Screening crystals of two elements by minimum direct gaps

Here we give the minimum direct gaps for 6 crystals of two elements. These are calculated values, obtained with r2SCAN0 in the unnamed plane-wave code. The crystal structures used here had been relaxed beforehand with PBE+D3(BJ). The mean atomic mass column needs no calculation, since it is fixed by the formula of each crystal.

```
crystal  structure  mean atomic mass (u)  minimum direct gap (eV)
Sb2Se3        Pnma                  96.1                     1.98
MoSe2          R3m                  84.6                     2.72
InS           C2/m                  73.4                     2.99
NiO2         P-3m1                  30.2                     3.52
NiO2         Fd-3m                  30.2                     3.70
NiO2          R-3m                  30.2                     3.79
```

Sb2Se3 and NiO2 (R-3m) mark the lower and upper limits of the minimum direct gap, with 1.98 eV and 3.79 eV respectively. Sorting the table by minimum direct gap shows the mean atomic mass mostly decreasing as the minimum direct gap increases. Mean minimum direct gap: 3.67 eV for the 3 crystals that contain oxygen, 2.56 eV for all others.